The table covers 9 crystals that contain phosphorus. Its columns give the volume per atom and Debye temperature. Every value comes from a calculation with GFN1-xTB in tblite.

| crystal | volume per atom (Å³) | elastic Debye temperature (K) |
|---|---|---|
| B4AsPN2 (P1) | 10.2 | 782.9 |
| B4P3N (P-43m) | 10.3 | 1096.1 |
| Al3As2P (P3m1) | 21.5 | 363.2 |
| Al7Ga2As6P3 (Cm) | 21.8 | 343.7 |
| Al5SbP4 (I-4) | 21.9 | 406.8 |
| AlGa3SbP3 (Amm2) | 23.3 | 335.3 |
| Ga2InP3 (P6_3mc) | 23.5 | 339.4 |
| Ga3InAs2P2 (Pm) | 23.6 | 299.4 |
| AlGaIn6P8 (Pm) | 25.2 | 289.8 |

Crystals with a higher Debye temperature mostly have a smaller volume per atom. Check B4P3N and B4AsPN2 for yourself. B4P3N has the higher Debye temperature (1096.1 K, against 782.9 K for B4AsPN2), yet its volume per atom (10.3 Å³) is larger than that of B4AsPN2 (10.2 Å³).